Calculated formation energy, volume per atom and effective electron mass of crystals of four elements

The data set covers 8 crystals of four elements. For each of them it gives the formation energy, volume per atom and effective electron mass, calculated with SG4 using VASP 6.6.1.

```
crystal      structure  formation energy (eV/atom)  volume per atom (Å³)  electron mass (mₑ)
MgGeSbAs    I2_12_12_1                     -0.0655                27.436               0.051
InCu2BSe4          I-4                     -0.2209                20.087               0.081
AlAuSeS     I2_12_12_1                     -0.4472                21.818               0.139
NaAl2AgTe4         I-4                     -0.3723                31.644               0.149
AlAgSeS     I2_12_12_1                     -0.5990                22.154               0.172
LiAl2AgTe4         I-4                     -0.4188                29.474               0.174
Ba2HfSe2S2      I4/mmm                     -1.8928                27.708               0.234
BaScGeF         P4/nmm                     -1.8230                24.488               2.357
```

The largest effective electron mass in the table belongs to BaScGeF, at 2.357 mₑ, and the smallest to MgGeSbAs, at 0.051 mₑ. A higher formation energy usually comes with a smaller effective electron mass in this table, with some exceptions. For NaAl2AgTe4 and AlAuSeS the tendency is reversed: formation energy -0.3723 eV/atom against -0.4472 eV/atom, effective electron mass 0.149 mₑ against 0.139 mₑ, so NaAl2AgTe4 has the higher formation energy but the larger effective electron mass.